# Mean nearest-neighbour distance, lattice parameter c, band gap and density of crystals of space group P-42m that contain oxygen

For each of 9 crystals of space group P-42m that contain oxygen, the table gives the mean nearest-neighbour distance, lattice parameter c, band gap and density as calculated with PBE in Quantum ESPRESSO.

\begin{tabular}{lrrrr}
\hline
crystal & mean nearest-neighbour distance (Å) & c (Å) & band gap (eV) & density (g/cm³) \\
\hline
ZrHf3O8 & 2.07 & 5.25 & 4.498 & 9.17 \\
ZrTiGe2O8 & 1.88 & 5.55 & 1.468 & 5.37 \\
Zr2HfTiO8 & 2.01 & 5.11 & 3.412 & 6.72 \\
Zr2HfGeO8 & 1.98 & 5.10 & 3.817 & 7.06 \\
ZrTiNb2O8 & 1.98 & 5.15 & 0.000 & 5.83 \\
Zr3HfO8 & 2.08 & 5.27 & 4.154 & 6.99 \\
ZrHf2TiO8 & 2.01 & 5.09 & 3.412 & 7.84 \\
Hf2TiGeO8 & 1.90 & 4.84 & 2.854 & 7.98 \\
Hf2TiNbO8 & 1.97 & 5.02 & 0.000 & 7.98 \\
\hline
\end{tabular}

Where the mean nearest-neighbour distance is larger, the band gap is mostly larger too. Compare ZrTiNb2O8 with Hf2TiGeO8: the mean nearest-neighbour distance is 1.98 Å against 1.90 Å, so larger for ZrTiNb2O8, while the band gap of ZrTiNb2O8 is smaller, 0.000 eV against 2.854 eV. The mean band gap is 1.858 eV over the 6 crystals that contain titanium and 4.156 eV over the remainder.